## Calculated density of states near the Fermi level and substitution energy of point defects in crystals that contain tungsten

Given below are density of states near the Fermi level and substitution energy of 13 point defects in crystals that contain tungsten, as calculated with PBE using GPAW.

| crystal | crystal structure | defect | DOS within 0.4 eV of the Fermi level (states/eV per atom) | substitution energy (eV) |
|---|---|---|---|---|
| WC | WC type | Se-doped, −3% biaxial strain in the (0001) plane, cell of 36 atoms | 0.116 | 4.836 |
| WB2 | P6_3/mmc | C-doped, cell of 48 atoms | 0.306 | 2.925 |
| WMoSi3Ge | P4mm | Pb-doped, cell of 24 atoms | 0.203 | 2.696 |
| CoWP | Pnma | Zn-doped, cell of 24 atoms | 0.677 | 2.659 |
| Ir3WO8 | Cmmm | P-doped, cell of 24 atoms | 0.402 | 1.638 |
| HfW2 | cubic Laves | Mo-doped, cell of 24 atoms | 0.485 | 1.594 |
| Al5W | P6_322 | In-doped, cell of 36 atoms | 0.187 | 1.249 |
| TaW3Si8 | I4/mmm | As-doped, cell of 24 atoms | 0.222 | 0.869 |
| NbWSi4 | C2/m | Re-doped, cell of 36 atoms | 0.247 | 0.261 |
| Al5CuW2 | Cmmm | Li-doped, +1.6% biaxial strain in the (110) plane, cell of 32 atoms | 0.191 | 0.249 |
| TaW2Si6 | C2/m | Hf-doped, cell of 27 atoms | 0.247 | 0.179 |
| WSiGe | Pmmn | Re-doped, cell of 24 atoms | 0.215 | 0.139 |
| WMo3N4 | P-3m1 | O-doped, cell of 32 atoms | 0.467 | -0.476 |

Knowing the density of states near the Fermi level of a crystal here says little about its substitution energy. Of all entries, Se-doped WC has the highest substitution energy (4.836 eV) and O-doped WMo3N4 the lowest (-0.476 eV). The defects are neutral. Their energies are for atoms exchanged with the pure elements.